## Mean nearest-neighbour distance and surface energy of films that contain indium

Using UPET with PET-OMAD-S, we computed the mean nearest-neighbour distance and surface energy of 9 films that contain indium. The table gives the values.

```
crystal             crystal structure    film  mean nearest-neighbour distance (Å)  surface energy (J/m²)
Al3GaIn2As3P3(010)                 Cm  12.1 Å                               2.4028                   0.76
ScAl3In2N6(10-10)                P31m   9.8 Å                               1.9149                   1.49
InTe(001)                   rock salt  18.5 Å                               3.0289                   0.21
AlInCu(110)              half-Heusler   8.6 Å                               2.5657                   1.03
InN(110)                  zinc blende  14.1 Å                               2.1309                   1.45
GaInSbAs(010)                    Pmm2   6.6 Å                               2.6088                   0.52
AlGa3InAs5(010)                    Cm   6.2 Å                               2.4634                   0.65
InSb(110)                 zinc blende   9.4 Å                               2.8153                   0.42
In4Cu(110)                       Ccce   5.5 Å                               2.6368                   0.47
```

On the whole, the surface energy tended to be lower where the mean nearest-neighbour distance was larger. The trend did not hold for AlInCu(110) and Al3GaIn2As3P3(010): AlInCu(110) had the larger mean nearest-neighbour distance (2.5657 Å, against 2.4028 Å for Al3GaIn2As3P3(010)), but its surface energy, 1.03 J/m², was higher than that of Al3GaIn2As3P3(010), 0.76 J/m². The largest mean nearest-neighbour distance in the table was found for InTe(001), at 3.0289 Å. The smallest mean nearest-neighbour distance was that of ScAl3In2N6(10-10), at 1.9149 Å.